## Results for the shear modulus, elastic constant C44 and formation energy of crystals of three elements

Calculations with SevenNet-0 in SevenNet gave the shear modulus, elastic constant C44 and formation energy for 10 crystals of three elements, which are tabulated below.

```
crystal	shear modulus (GPa)	C44 (GPa)	formation energy (eV/atom)
AlPtMo6 (P-4m2)	79	51	-0.262
TaMoC2 (P4/mmm)	66	45	-0.257
TaNbC (P3m1)	66	47	-0.585
VMnFe4 (P6_3mc)	61	42	-0.048
Nb2GeC (R-3m)	54	63	-0.549
Co2PtSi6 (P-3m1)	20	18	-0.475
ZrHf3Se8 (P-4m2)	17	9	-1.151
Co2PdSi6 (I4/mmm)	15	13	-0.421
NiRuSn8 (I-4c2)	13	9	-0.144
GaBiO4 (P3_121)	5	6	-1.049
```

The extremes of the elastic constant C44 were 63 GPa for Nb2GeC and 6 GPa for GaBiO4. Across the table, the shear modulus and the elastic constant C44 mostly increased together.

The tendency did not hold for TaMoC2 compared with Nb2GeC: with a higher shear modulus (66 GPa against 54 GPa), TaMoC2 had a lower elastic constant C44, 45 GPa against 63 GPa. For the 3 crystals that contain carbon, the mean elastic constant C44 came to 52 GPa. For the remaining crystals it came to 21 GPa.